# Calculated maximum atomic spin moment, formation energy, density and mean nearest-neighbour distance of crystals that contain tellurium

The table below gives the maximum atomic spin moment, formation energy, density and mean nearest-neighbour distance of 14 crystals that contain tellurium, as calculated with LDA in CP2K. LDA usually gives volumes slightly smaller than measured ones, and hence densities that are slightly too high.

```
crystal,structure,max. spin moment of an atom (μB),formation energy (eV/atom),density (g/cm³),mean nearest-neighbour distance (Å)
MgMnTeSe,Pmm2,4.459,-0.53,4.3,2.543
MnHgTe2,R3m,4.672,0.00,6.7,2.699
FeTe,P4/nmm,2.331,0.03,7.3,2.543
CdCoTe2,R3m,1.619,0.07,6.4,2.551
MnBiSbTe4,R3m,4.548,-0.10,7.2,2.933
MnBi2Te2S2,R3m,4.576,-0.26,7.3,2.780
MnCdTe2,R3m,4.707,-0.12,5.6,2.703
CrAgTeSe,R3m,3.279,-0.13,6.9,2.607
Fe4Te3S,Amm2,2.126,-0.10,6.8,2.370
Cr2TeSe,P4mm,0.368,-0.08,6.7,2.439
MnFeTe2,P-4m2,2.474,0.02,7.3,2.546
Mn4PbTe4Se,R3m,4.794,0.07,5.5,2.649
TlFe3Te3,P6_3/m,2.187,-0.09,8.4,2.660
MnZnTe2,R3m,4.644,-0.13,5.5,2.632
```

The values of maximum atomic spin moment lie between 0.368 μB, found for Cr2TeSe, and 4.794 μB, found for Mn4PbTe4Se. A tendency is apparent: the maximum atomic spin moment is mostly larger in those crystals where the mean nearest-neighbour distance is larger. Compare MnBiSbTe4 and Mn4PbTe4Se: the mean nearest-neighbour distance is larger for MnBiSbTe4 (2.933 Å against 2.649 Å), whereas the maximum atomic spin moment of MnBiSbTe4 is smaller (4.548 μB against 4.794 μB). This does not follow the tendency. Taking separately the 8 crystals that contain manganese, one obtains a mean maximum atomic spin moment of 4.359 μB. The remaining crystals give 1.985 μB. Down one group of the periodic table, with all other elements unchanged, the maximum atomic spin moment does not change in a single direction: MnZnTe2 4.644 μB, MnCdTe2 4.707 μB, MnHgTe2 4.672 μB. The maximum atomic spin moment of MgMnTeSe is 4.459 μB, that of MnFeTe2 is 2.474 μB, even though the two crystals hardly differ in mean nearest-neighbour distance (2.543 Å and 2.546 Å).